This table holds calculated volume per atom and formation energy for 7 crystals that contain indium. The method is PBE+D3(BJ), and the program is VASP.

```
crystal,structure,volume per atom (Å³),formation energy (eV/atom)
InAuTe2,P-6m2,33.64,0.11
In8Te3Se3S2,Pm,30.83,-0.41
GaIn2Se4,P3m1,27.27,-0.44
ScInGeS,P3m1,24.45,-0.70
VInP2Cl2,Amm2,23.58,-0.43
InAs,rock salt,22.81,-0.06
InB2As3,P-6m2,18.30,0.40
```

The formation energy does not follow the volume per atom in any clear way. Of all entries, InAuTe2 has the largest volume per atom (33.64 Å³) and InB2As3 the smallest (18.30 Å³).